# Band gap and surface energy of films with (11-20) faces

Below are the band gap and surface energy for 10 films with (11-20) faces, calculated with PBEsol as implemented in VASP.

```
crystal         crystal structure    film  band gap (eV)  surface energy (J/m²)
Ti2NO(11-20)                 R-3m   9.0 Å           0.00                   2.57
CoPt(11-20)               WC type   8.0 Å           0.00                   2.48
TiSi3C4(11-20)               P3m1   6.3 Å           0.98                   2.44
NaRhO2(11-20)                R-3m   4.7 Å           0.00                   1.85
VN(11-20)                wurtzite   8.9 Å           0.00                   1.77
LiYS2(11-20)                 R-3m   5.8 Å           1.21                   1.10
SrBi2O6(11-20)              P-31m   5.6 Å           0.90                   0.93
SnPbSe2(11-20)               R-3m   8.5 Å           0.78                   0.33
CaMgTe2(11-20)               P3m1   4.7 Å           2.54                   0.17
RbAsF6(11-20)                 R-3  11.4 Å           5.19                   0.07
```

Crystals with a larger band gap tend to have a lower surface energy, though the trend is not strict. The trend breaks for TiSi3C4(11-20) relative to VN(11-20), where a larger band gap (0.98 eV rather than 0.00 eV) comes with a surface energy that is higher, namely 2.44 J/m² rather than 1.77 J/m².